## Computed volume per atom, shear modulus and bulk modulus for crystals of space group Pmmm

Listed are 7 crystals of space group Pmmm with their volume per atom, shear modulus and bulk modulus, each calculated with MACE-MPA-0 in MACE 0.3.16.

```
crystal        volume per atom (Å³)  shear modulus (GPa)  bulk modulus (GPa)
AlAuPt10P2                   15.532                   57               217.4
TiAlCoIr                     13.544                   71               214.3
FeCoNi2Pd2Pt2                13.582                   84               198.3
HfTiNbVO8                    11.688                   88               191.9
Y2InN3                       14.289                   97               150.0
Mn2Fe3Ni7                    11.475                   98               174.9
Fe3Co2Ni7                    11.203                  100               201.6
```

The volume per atom of AlAuPt10P2, 15.532 Å³, is the largest in the table, and that of Fe3Co2Ni7, 11.203 Å³, is the smallest. A higher shear modulus mostly goes with a smaller volume per atom. An exception is Y2InN3: its shear modulus is higher than that of TiAlCoIr (97 GPa against 71 GPa), yet its volume per atom is larger (14.289 Å³ against 13.544 Å³). Among the crystals, 3 contain iron. Their mean volume per atom is 12.087 Å³, that of the others 13.763 Å³.